The table below gives the bulk modulus and density of 6 crystals of space group P4/mmm that contain tin, calculated with PBE in SIESTA 5.4.2.

| crystal | bulk modulus (GPa) | density (g/cm³) |
|---|---|---|
| Mg4GeSn | 45.76 | 3.270 |
| Li2MgSn | 31.47 | 3.334 |
| Si2GeSn | 67.90 | 4.943 |
| Ba2ZrSnO6 | 139.68 | 6.403 |
| SnPbF4 | 78.58 | 6.460 |
| InAg6Sn | 81.11 | 9.364 |

On the whole, bulk modulus and density move in the same direction here. Crystals with a higher bulk modulus mostly show a higher density. Mg4GeSn and Li2MgSn run against this: Mg4GeSn has the higher bulk modulus (45.76 GPa against 31.47 GPa), yet its density is lower (3.270 g/cm³ against 3.334 g/cm³).